12 crystals that contain barium listed. Their band gaps were calculated with HSE06, run in VASP 6.6.1. Before these runs, all structures were relaxed with PBE. Mean atomic mass here is a formula value, not an output of the runs.

```
crystal	band gap (eV)	mean atomic mass (u)
Ba2ZrPbO6 (P4/mmm)	2.390	66.91
Ba2SnO4 (I4/mmm)	3.944	65.34
BaVO3 (cubic perovskite)	0.000	47.25
Ba2HfTiO6 (Fm-3m)	3.887	59.70
Ba2SrTi3O9 (P4mm)	3.226	43.32
Ba2ZnSeO6 (Fm-3m)	0.773	51.50
BaHCl (P4/nmm)	4.605	57.93
Ba2TiO4 (I4/mmm)	3.217	55.22
BaCaTi2O6 (Pmm2)	3.593	36.91
BaCaAs (I4/mmm)	0.000	84.11
BaZr2PbO6 (Pmm2)	4.777	62.30
BaSr2Hf4PbO12 (I4/mmm)	4.695	71.29
```

In this table, band gap does not track mean atomic mass in any visible way.